For 6 crystals of space group R32, we calculated the minimum direct gaps with rev-vdW-DF2, using Quantum ESPRESSO 7.5. The results are collected in the table below. The mean atomic mass listed alongside is simply derived from each formula.

| crystal | mean atomic mass (u) | minimum direct gap (eV) |
|---|---|---|
| B3PN2 | 15.24 | 2.1 |
| AlBN2 | 16.45 | 1.7 |
| B3AsN2 | 22.56 | 1.6 |
| Zn3CO | 44.83 | 1.4 |
| B3SbN2 | 30.37 | 1.1 |
| Zn3SeC | 57.42 | 1.0 |

As a rule, though not a strict one, the mean atomic mass decreases as the minimum direct gap increases. Compare Zn3CO and B3SbN2. Zn3CO has the larger minimum direct gap, 1.4 eV against 1.1 eV, yet the mean atomic mass of Zn3CO, at 44.83 u, is higher than the 30.37 u of B3SbN2. For B3PN2 2.1 eV, B3AsN2 1.6 eV, B3SbN2 1.1 eV, which differ only in one element taken further down the same group, each step brings a decrease in the minimum direct gap. At the top end of the minimum direct gap values sits B3PN2 with 2.1 eV. At the bottom end is Zn3SeC with 1.0 eV.